Below are the shear modulus and elastic constant C12 of 16 crystals of space group P3m1. All values were calculated with SevenNet-0 using SevenNet.

```
crystal     shear modulus (GPa)  C12 (GPa)
VW7N8                    122.27        308
TaNbN2                    48.25        156
AlGa2P3                   28.54         56
Al2GaBSb4                 14.31         36
Al3CoNiRh                 40.76        138
MgCd5Se3S3                14.68         40
Nb2WCN2                  119.89        192
ZrHfSnSe6                 15.53         53
InAg2Au                    9.00         64
Cd8Te4SeS3                 9.84         32
NaAlTe2                    4.40         15
GaIn2As3                  19.91         34
In3SbAsP                  13.74         30
AlCo3Cu4                  41.27        146
NbSi7C8                  105.82        138
Mg3HgS4                   18.27         42
```

The table shows a tendency for a higher elastic constant C12 to go along with a higher shear modulus. Not every pair follows this. For InAg2Au, the elastic constant C12 is higher than for GaIn2As3 (64 GPa against 34 GPa), but the shear modulus is lower (9.00 GPa against 19.91 GPa).